# Calculated layer spacing, work function and band gap of sheets that contain selenium

For 13 sheets that contain selenium, we calculated the layer spacing, work function and band gap with PBE+D3(BJ), using VASP, and gathered the results in the table.

| crystal | form | layer spacing (Å) | work function (eV) | band gap (eV) |
|---|---|---|---|---|
| Sn2TeSe2S | 2 layers | 6.41 | 5.3 | 0.0 |
| ZrHfTi2Se8 | 2 layers | 6.00 | 5.3 | 0.0 |
| Ta2NiSe5 | 2 layers | 6.38 | 4.9 | 0.0 |
| VSe2 | 2 layers | 6.00 | 5.0 | 0.0 |
| Ta2PdSe4S2 | 2 layers | 6.03 | 5.3 | 0.0 |
| Nb3Se2S4 | 2 layers | 6.09 | 5.9 | 0.0 |
| HfTeSe | 4 layers | 6.31 | 4.7 | 0.0 |
| PtSe2 | 3 layers | 4.90 | 4.6 | 0.0 |
| TiSe2 | 3 layers | 5.92 | 5.3 | 0.0 |
| ZrSe3 | 2 layers | 9.27 | 5.1 | 0.0 |
| GeSe2 | 3 layers | 5.96 | 5.5 | 0.0 |
| Cr2SeS2 | turned 180°, S over Cr | 9.55 | 5.0 | 0.0 |
| TaWSe4 | 2 layers | 6.32 | 5.3 | 0.0 |

Cr2SeS2 has the largest layer spacing in the table, at 9.55 Å, and PtSe2 the smallest, at 4.90 Å. Sorting the crystals by layer spacing does not bring any clear order to their work functions.